**Calculated distance to the site's neighbours and gap between filled and empty levels of mercury-doped crystals that contain sulfur**

Below you will find 10 mercury-doped crystals that contain sulfur, together with their distance to the site's neighbours and gap between filled and empty levels. These numbers were calculated using the unnamed plane-wave code and PBEsol.

```
crystal      crystal structure                      defect  mean distance to neighbours (Å)  gap between filled and empty levels (eV)
MgS                     P6_3mc  Hg-doped, cell of 48 atoms                             2.54                                     2.722
ScTlS2                P6_3/mmc  Hg-doped, cell of 32 atoms                             3.11                                     0.000
GaCuS2                   I-42d  Hg-doped, cell of 32 atoms                             2.54                                     0.000
ZnAg2SiS4                   Pc  Hg-doped, cell of 32 atoms                             2.52                                     1.418
TiNiBi2S6                   R3  Hg-doped, cell of 40 atoms                             2.88                                     0.000
CdAg2SnSeS3                 Cm  Hg-doped, cell of 32 atoms                             2.58                                     0.000
GaCdSbS                    R3m  Hg-doped, cell of 28 atoms                             2.68                                     0.000
ZnS                     P6_3mc  Hg-doped, cell of 48 atoms                             2.49                                     1.866
MgZn2CdS4                 P3m1  Hg-doped, cell of 32 atoms                             2.50                                     1.421
CdS                   wurtzite  Hg-doped, cell of 36 atoms                             2.54                                     0.986
```

There is a tendency here: the larger the distance to the site's neighbours, the smaller the gap between filled and empty levels. It does not hold for every pair. Compare Hg-doped MgS with Hg-doped ZnAg2SiS4. Although Hg-doped MgS has the larger distance to the site's neighbours of the two (2.54 Å and 2.52 Å), its gap between filled and empty levels of 2.722 eV is larger than the 1.418 eV of Hg-doped ZnAg2SiS4. Splitting the table in two is useful here: the 3 crystals that contain zinc average 2.50 Å in distance to the site's neighbours, and the others average 2.70 Å.